### Calculated minimum direct gap and effective electron mass of crystals that contain rubidium

This table contains 7 crystals that contain rubidium. Their minimum direct gap and effective electron mass were not taken from experiment but calculated with LDA in SIESTA. Prior to these calculations, all structures were relaxed with PBEsol.

| crystal | structure | minimum direct gap (eV) | electron mass (mₑ) |
|---|---|---|---|
| Rb3Ca2Cl7 | I4/mmm | 4.89 | 0.41 |
| Rb3ZnCl5 | I4/mcm | 4.19 | 0.39 |
| Rb2TeI3Cl3 | R3m | 1.88 | 0.45 |
| RbInS2 | I-42d | 1.83 | 0.30 |
| Rb2GeSe3 | C2/m | 1.44 | 0.86 |
| Rb2AgSb | Cmcm | 1.17 | 0.25 |
| Rb2CaHfSe4 | C2/m | 0.93 | 0.46 |

Within this set of crystals, the effective electron mass cannot be inferred from the minimum direct gap, since no clear connection between the two is present. The average minimum direct gap differs between the 3 crystals that contain chlorine (3.65 eV) and the rest of the table (1.34 eV).